## Change in volume per atom and distance to the site's neighbours of point defects in crystals that contain iridium

For 10 point defects in crystals that contain iridium, the table gives the change in volume per atom and distance to the site's neighbours that PBE calculations in VASP 6.6.1 yield.

```
crystal      crystal structure                      defect  change in volume (%)  mean distance to neighbours (Å)
Na2IrO3                   C2/m                      25% Bi                  5.10                            2.272
Ni5Pt2IrSi4               P3m1                      20% Ag                  4.01                            2.746
NiPtIr2Si4                  Pm                      25% Ga                  2.53                            2.600
Al6Co2Ni3Ir             I4/mmm  Rh-doped, cell of 24 atoms                  0.79                            2.545
IrSn2                 fluorite                    12.5% Pt                  0.69                            2.828
ScNbIr6B                 F-43m  Sn-doped, cell of 36 atoms                  0.61                            2.902
Co8Ni3Ir3                 P3m1                    12.5% Fe                  0.56                            2.564
Ir2Si3                   P-3m1  Al-doped, cell of 30 atoms                  0.18                            2.567
Ba2CaIrO6                Fm-3m  Ru-doped, cell of 40 atoms                 -0.42                            1.938
Al8Cu6IrRu                Cmmm                    8.33% Ni                 -0.75                            2.744
```

Of all entries, Na2IrO3 with 25% Bi has the largest change in volume per atom, at 5.10 %, and Al8Cu6IrRu with 8.33% Ni the smallest change in volume per atom, at -0.75 %. Knowing the change in volume per atom of a crystal in this table tells us little about its distance to the site's neighbours.